## Comparing work function and surface energy across films that contain copper

I calculated the work function and surface energy of 16 films that contain copper with PBEsol. The program used was VASP 6.6.1. The results are collected in the table.

```
crystal,crystal structure,film,work function (eV),surface energy (J/m²)
ZnCuPt2(110),Heusler,6.4 Å,5.2,1.8
CuPt(11-20),R-3m,8.1 Å,5.0,2.3
MgZnCuO3(11-20),P3m1,8.0 Å,4.9,1.1
Cu4Pt(10-11),R-3m,9.1 Å,4.8,1.9
AlGaCu(110),half-Heusler,8.1 Å,4.7,1.3
Al5NiCuPt2(11-20),P3m1,8.1 Å,4.6,1.5
TaCu(10-10),R-3m,5.6 Å,4.5,2.1
NiCu3Ag2(100),C2/m,11.9 Å,4.5,1.5
NiCu2Ag(010),P2_1/m,7.9 Å,4.4,1.6
CuAu5Sn6(10-10),P-3m1,3.7 Å,4.4,0.6
ZnCu(10-10),R-3m,3.8 Å,4.3,1.3
Al7Cu(110),Pmmm,4.6 Å,4.3,1.0
NaCu4S4(11-20),P-3m1,3.8 Å,4.2,0.4
Al6Cu(100),C2/m,11.2 Å,4.2,1.1
YCu(110),CsCl type,4.8 Å,3.2,1.2
Ca2Cu(010),Pnma,8.3 Å,3.0,0.7
```

The columns for work function and surface energy show a trend. The surface energy mostly increases as the work function increases. One exception can be seen when MgZnCuO3(11-20) is compared with NiCu2Ag(010). MgZnCuO3(11-20) has the larger work function, 4.9 eV against 4.4 eV. But its surface energy is lower, 1.1 J/m² against 1.6 J/m². Of the crystals in the table, 4 contain platinum. Their mean surface energy is 1.9 J/m². The mean surface energy of all others is 1.2 J/m².